Table of densities of states near the Fermi level for crystals of three elements

The table below lists the densities of states near the Fermi level of 12 crystals of three elements, as I calculated them with r2SCAN in VASP. For the structures I relied on a prior relaxation with PBEsol. Unlike the other columns, the mean atomic mass comes from the formula, not from the calculations.

| crystal | structure | DOS within 0.2 eV of the Fermi level (states/eV per atom) | mean atomic mass (u) |
|---|---|---|---|
| MnFePb4 | I422 | 0.51 | 157 |
| AgPd2Sn2 | P3m1 | 0.29 | 112 |
| PdIrGe2 | P2_1 | 0.49 | 111 |
| La2Ni2I | P-6m2 | 0.88 | 104 |
| In2BSb3 | I-4m2 | 0.10 | 101 |
| LaRu2Si2 | I4/mmm | 0.41 | 79 |
| Nb3GeN | Cmcm | 0.44 | 73 |
| Al2CuAg2 | I4/mmm | 0.18 | 67 |
| AlCoCu | Fmmm | 0.56 | 50 |
| Ag2PdH4 | I4/mmm | 0.05 | 47 |
| Ti4AsC | I-4m2 | 0.85 | 46 |
| Ti2VC3 | Immm | 0.31 | 30 |

In this table the highest density of states near the Fermi level belongs to La2Ni2I, with 0.88 states/eV per atom, and the lowest density of states near the Fermi level to Ag2PdH4, with 0.05 states/eV per atom. Sorting the crystals by density of states near the Fermi level does not bring their mean atomic mass into any recognisable order. A mean density of states near the Fermi level of 0.17 states/eV per atom is found for the 3 crystals that contain silver, against 0.51 states/eV per atom for the remaining ones.